**Crystals that contain boron and their elastic constant C12 and band gap**

We calculate the elastic constant C12 and band gap of 8 crystals that contain boron with r2SCAN+D3(BJ) in GPAW 26.7.0, and the following table reports the results.

```
crystal,structure,C12 (GPa),band gap (eV)
AlBAs2,R3m,42,0.793
SrB6,Pm-3m,13,0.000
BP,zinc blende,77,1.400
CaB6,Pm-3m,6,0.000
Al3BAs2P2,P3m1,56,0.979
GaBP2,P-4m2,35,0.623
BP,wurtzite,59,1.146
AlBP2,R3m,47,0.821
```

The elastic constant C12 spans a range from 6 GPa for CaB6 to 77 GPa for BP (zinc blende). The table shows a general tendency for the band gap to rise as the elastic constant C12 rises.